Below are the band gaps of 11 crystals that contain bromine. None of these numbers are measured. They come from PBE0@PBE calculations done in GPAW. Before these calculations, the structures had been relaxed with a different method, PBEsol. The average atomic mass is just a consequence of the composition, so it is not an output of the calculations.

| crystal | structure | band gap (eV) | mean atomic mass (u) |
|---|---|---|---|
| Rb2BrCl | P4/mmm | 6.45 | 71.57 |
| Na2BrCl | P4/mmm | 6.60 | 40.33 |
| Cs2BrCl | P4/mmm | 6.82 | 95.29 |
| CsPbI2Br | Pmmm | 3.52 | 134.76 |
| CsBr | rock salt | 6.34 | 106.41 |
| Li4BrCl3 | C2/m | 7.61 | 26.75 |
| SrBr2 | fluorite | 6.15 | 82.48 |
| BaSrLi2Br6 | P4/mmm | 5.18 | 71.83 |
| K2BrCl | P4/mmm | 6.46 | 48.39 |
| NaAgBr2 | R-3m | 4.23 | 72.67 |
| Li2BrCl | P4/mmm | 7.69 | 32.31 |

The mean atomic mass and the band gap broadly run in opposite directions here. A higher mean atomic mass usually means a smaller band gap, though not in every case. Cs2BrCl and Rb2BrCl are a case where the trend breaks. Although Cs2BrCl has the higher mean atomic mass, at 95.29 u versus 71.57 u, its band gap is larger, at 6.82 eV versus 6.45 eV.